# Table of lattice parameter b, band gap and mean nearest-neighbour distance for crystals of space group P-1 that contain silicon

Below are the calculated lattice parameter b, band gap and mean nearest-neighbour distance of 12 crystals of space group P-1 that contain silicon. All values come from r2SCAN calculations in the unnamed plane-wave code.

| crystal | b (Å) | band gap (eV) | mean nearest-neighbour distance (Å) |
|---|---|---|---|
| Zr3HfSi8 | 7.3616 | 0.000 | 2.5625 |
| Al2SiO5 | 7.1255 | 6.629 | 1.7167 |
| Si4GeSn | 6.9265 | 0.654 | 2.3971 |
| ZrHfTi2Si4 | 6.7594 | 0.000 | 2.5295 |
| PdPt3Si4 | 6.6518 | 0.000 | 2.4211 |
| TaNbW2Si8 | 6.4780 | 0.000 | 2.6334 |
| MgSi | 6.2762 | 0.000 | 2.5597 |
| Si4GeC | 6.2524 | 0.679 | 1.9991 |
| Zr2SiSnO8 | 5.5240 | 3.258 | 1.9056 |
| ZrSiGeSnO8 | 5.3785 | 3.173 | 1.8545 |
| SiGe2SnO8 | 5.2863 | 2.713 | 1.8390 |
| ZrHfSi4 | 5.1814 | 0.000 | 2.5571 |

In general, the mean nearest-neighbour distance is smaller where the band gap is larger. Zr2SiSnO8 does not follow this tendency: its band gap is larger than that of SiGe2SnO8 (3.258 eV compared with 2.713 eV), yet its mean nearest-neighbour distance is larger (1.9056 Å compared with 1.8390 Å). Of the crystals listed, TaNbW2Si8 has the largest mean nearest-neighbour distance (2.6334 Å) and Al2SiO5 the smallest (1.7167 Å).